Calculated Fermi velocity and volume per atom for crystals that contain oxygen

We calculated Fermi velocity and volume per atom for 15 crystals that contain oxygen with LAK, using VASP 6.6.1, and put the results in the table below.

```
crystal           mean Fermi velocity (×10⁵ m/s)  volume per atom (Å³)
EuO (rock salt)                            1.368                 16.76
CuO (P4_2/mmc)                             3.020                 11.28
VWCO (R3m)                                 3.985                 10.54
Ti2O (CdI2 type)                           4.162                 12.54
SmO (rock salt)                            1.362                 16.75
LiTiO2 (P4/mmm)                            5.108                  8.85
ZrO (rock salt)                            7.234                 12.46
OsO3 (ReO3 type)                           6.774                 13.40
LiNiO2 (P4/mmm)                            3.850                  7.94
KO2 (I4/mmm)                               1.299                 16.01
SbO2 (fluorite)                            3.761                 12.21
Sc2AsO (R-3m)                              4.543                 15.94
ReO3 (ReO3 type)                           8.489                 13.55
CaCuO2 (P4/mmm)                            6.589                 12.09
AlWCO (P3m1)                               2.983                 11.87
```

The range of Fermi velocity runs from 1.299 ×10⁵ m/s for KO2 up to 8.489 ×10⁵ m/s for ReO3. There's no obvious trend connecting volume per atom with Fermi velocity in these data. With volume per atom at 12.54 Å³ and 12.46 Å³, Ti2O and ZrO are practically twins there, but not in Fermi velocity, where they have 4.162 ×10⁵ m/s and 7.234 ×10⁵ m/s.